Computed maximum zone-centre phonon frequency without LO shift, minimum direct gap and minimum optical phonon frequency across crystals of three elements

For 8 crystals of three elements I computed the maximum zone-centre phonon frequency without LO shift, minimum direct gap and minimum optical phonon frequency with vdW-DF in SIESTA 5.4.2, and the results are collected in the table below. Unlike the other columns, the mean atomic mass is simply worked out from the formula.

```
crystal         structure  max. phonon at Γ, no LO shift (cm⁻¹)  minimum direct gap (eV)  min. optical phonon at Γ (cm⁻¹)  mean atomic mass (u)
SrHfO3             I4/mcm                                785.92                     4.09                           -82.35                    63
HfSnO4               Cmmm                                719.23                     1.79                           111.63                    60
Zr3HfS8             P-4m2                                370.03                     0.93                           -79.77                    59
W3MoO12              Pmmm                                986.21                     0.29                          -389.74                    52
Zr3HfO8             P-4m2                                630.56                     4.02                           -44.35                    48
NaReO4           I4_1/amd                                960.97                     3.81                           -57.47                    46
SrTiO3   cubic perovskite                                493.81                     2.19                          -172.26                    37
GaAlN2              P-4m2                                662.00                     2.69                           248.61                    31
```

Comparing the maximum zone-centre phonon frequency without LO shift with the mean atomic mass row by row, no consistent pattern shows up.

In the phonon table, any negative frequency should be read as an imaginary one. An imaginary frequency means the structure is not stable in this form.